### Maximum atomic spin moment, band gap on the k-point mesh and volume per atom in crystals that contain sodium

Calculations with PBE+U in VASP gave the maximum atomic spin moment, band gap on the k-point mesh and volume per atom of 8 crystals that contain sodium. The table shows the results. A gap below 0.1 eV counts as zero.

```
crystal      structure  max. spin moment of an atom (μB)  gap on the k-point mesh (eV)  volume per atom (Å³)
Na3Ni2F7        I4/mmm                              1.82                          5.08                 12.97
NaLiCrF5           P-1                              2.92                          3.42                 12.72
Na2Ni2Si2O7       Ama2                              1.81                          3.40                 12.77
NaCrP2O7          P2_1                              2.92                          2.89                 12.34
Na5GdO4           Pmmn                              6.86                          2.15                 16.90
NaGdTe2          Fd-3m                              6.88                          0.92                 32.55
NaMn3Fe4O12       Im-3                              4.16                          0.00                 10.44
NaMn8O13           R-3                              4.03                          0.00                 11.45
```

Crystals with a larger band gap on the k-point mesh mostly have a smaller maximum atomic spin moment. Na5GdO4 and NaMn8O13 break the pattern. The band gap on the k-point mesh is 2.15 eV for Na5GdO4 and 0.00 eV for NaMn8O13. The maximum atomic spin moment is 6.86 μB for Na5GdO4 and 4.03 μB for NaMn8O13, so that of Na5GdO4 is larger.